The table lists the lattice parameter a, lattice parameter b and effective electron mass of 8 crystals of space group Pna2_1 that contain nitrogen. All values were calculated with PBE in VASP.

```
crystal,a (Å),b (Å),electron mass (mₑ)
ScBN2,5.00,6.4258,0.994
ScGaN2,5.86,6.8374,0.588
ScInN2,6.17,7.1117,0.498
MgSiN2,5.31,6.4946,0.348
ZnSiN2,5.28,6.3101,0.326
MgGeN2,5.55,6.6592,0.240
InAlN2,5.76,6.6981,0.183
ZnGeN2,5.51,6.4956,0.168
```

There is a clear tendency here. Where the lattice parameter a is larger, the lattice parameter b is usually larger too. ZnSiN2 and ScBN2 are an exception. ZnSiN2 has a larger lattice parameter a than ScBN2 (5.28 Å and 5.00 Å), but a smaller lattice parameter b (6.3101 Å and 6.4258 Å). The lattice parameter a is largest for ScInN2 (6.17 Å) and smallest for ScBN2 (5.00 Å).